Band gap and mean nearest-neighbour distance calculated for films with (11-20) faces

The following table gives the band gap and mean nearest-neighbour distance of 12 films with (11-20) faces, as calculated in VASP with PBE.

```
crystal,crystal structure,film,band gap (eV),mean nearest-neighbour distance (Å)
Mg3ZnO4(11-20),P3m1,4.9 Å,2.3,1.9199
AlGaInP3(11-20),P3m1,4.0 Å,2.0,2.3458
AlGa2InAs4(11-20),R3m,8.3 Å,1.1,2.4923
HgSe(11-20),wurtzite,6.6 Å,1.0,2.6491
In2CS(11-20),R3m,7.7 Å,0.6,2.2635
InBSbP(11-20),P3m1,5.9 Å,0.3,2.1586
AgAu(11-20),WC type,5.8 Å,0.0,2.7754
Mg2Sc4Al3(11-20),–,"7 Å, Mg at the surface",0.0,2.9009
ZrHfC2(11-20),R-3m,6.6 Å,0.0,2.1700
NbN(11-20),WC type,14.8 Å,0.0,2.1888
Ni(11-20),hcp,6.2 Å,0.0,2.3947
RhAgO2(11-20),R-3m,7.8 Å,0.0,2.0465
```

The mean nearest-neighbour distance ranges from 1.9199 Å for Mg3ZnO4(11-20) to 2.9009 Å for Mg2Sc4Al3(11-20). There is no clear connection between the mean nearest-neighbour distance and the band gap of these crystals.